Calculated values: electron mean free path at 300 K, phonon-limited resistivity at 300 K and density of crystals of space group P4/nmm

For 12 crystals of space group P4/nmm, the table gives the electron mean free path at 300 K, phonon-limited resistivity at 300 K and density as calculated with r2SCAN in the unnamed code.

\begin{tabular}{lrrr}
\hline
crystal & electron mean free path at 300 K (nm) & resistivity from phonons at 300 K (μΩ cm) & density (g/cm³) \\
\hline
ScTiSi & 4.82 & 44 & 3.692 \\
ZrVN & 10.23 & 14 & 6.780 \\
TiNbCu & 3.16 & 27 & 7.324 \\
ZrCuGe2 & 6.64 & 24 & 7.552 \\
TiMo2N & 4.97 & 37 & 8.252 \\
TaSiP & 8.27 & 43 & 8.808 \\
Nb2Pd & 5.66 & 22 & 9.512 \\
TaSiSb & 14.74 & 29 & 10.064 \\
NiRu & 4.78 & 11 & 10.981 \\
TiAu & 8.93 & 16 & 12.080 \\
PdRu & 7.09 & 10 & 12.108 \\
IrRu & 5.95 & 8 & 17.563 \\
\hline
\end{tabular}

- The density is highest for IrRu (17.563 g/cm³) and lowest for ScTiSi (3.692 g/cm³).
- A higher density mostly goes with a lower phonon-limited resistivity at 300 K.
- One exception is TaSiSb, whose density (10.064 g/cm³) is higher than that of ZrVN (6.780 g/cm³) while its phonon-limited resistivity at 300 K (29 μΩ cm) is higher than that of ZrVN (14 μΩ cm).
- Crystals that contain ruthenium (3 in the table) average 13.551 g/cm³ in density, the others 8.229 g/cm³.